Point defects in crystals that contain germanium: maximum shift of a host atom and outward shift of the neighbours

Listed here are 18 point defects in crystals that contain germanium together with their maximum shift of a host atom and outward shift of the neighbours, each obtained from a PET-OMat-S calculation in UPET 0.3.1.

```
crystal    crystal structure                                                                                   defect  max. shift of a host atom (Å)  mean outward shift of neighbours (Å)
CdGeAsN                 P3m1                                                             Ge vacancy, cell of 35 atoms                          0.466                                  0.47
Zr3Ge3N8                  C2                                               Ge vacancy (site 2 of 2), cell of 27 atoms                          1.082                                  0.24
ThGeSe                I4/mmm                                                             Se vacancy, cell of 29 atoms                          0.091                                  0.07
PdPtGe                    Pm                                               Pt vacancy (site 1 of 3), cell of 26 atoms                          0.147                                  0.01
Si2GeO6                   C2                                                             Ge vacancy, cell of 35 atoms                          0.208                                  0.01
W3MoSi7Ge                 Pm                                               Si vacancy (site 6 of 7), cell of 23 atoms                          0.114                                  0.00
WMoSi2Ge2               C2/m                                                             Mo vacancy, cell of 35 atoms                          0.055                                 -0.03
Hf2SiGeO8                I-4                                        Si-on-Hf antisite (site 2 of 2), cell of 24 atoms                          0.335                                 -0.04
Si5GeSn2                Cmm2                                                      Si-on-Ge antisite, cell of 32 atoms                          0.044                                 -0.04
SiGe7                   P3m1                                        Si-on-Ge antisite (site 3 of 7), cell of 72 atoms                          0.046                                 -0.04
Ti4Si3Ge                Fmmm                                                             Ge vacancy, cell of 31 atoms                          0.083                                 -0.05
Si3Ge                   Amm2  Si vacancy (next to 4 Si), +0.75% biaxial strain in the (11-20) plane, cell of 31 atoms                          0.249                                 -0.07
ZnCu2GeS4              I-42m                                                             Ge vacancy, cell of 31 atoms                          0.214                                 -0.08
Si7GeSn2                 R3m                              Ge-on-Sn antisite (next to 1 Ge and 3 Si), cell of 30 atoms                          0.140                                 -0.14
Si4GeSnC4               P3m1                                         C-on-Si antisite (site 2 of 4), cell of 30 atoms                          0.278                                 -0.26
Si3Ge7                  Imm2                                               Ge vacancy (site 4 of 4), cell of 29 atoms                          0.408                                 -0.32
Si3Ge2C                   Cm                                               Si vacancy (site 3 of 6), cell of 35 atoms                          0.419                                 -0.36
Si3Ge2                   R3m                                               Si vacancy (site 3 of 6), cell of 29 atoms                          1.875                                 -0.56
```

The maximum shift of a host atom is largest for the Si vacancy in Si3Ge2 and smallest for the Si-on-Ge antisite in Si5GeSn2, with values of 1.875 Å and 0.044 Å. In this table, the outward shift of the neighbours and the maximum shift of a host atom show no clear relation to each other.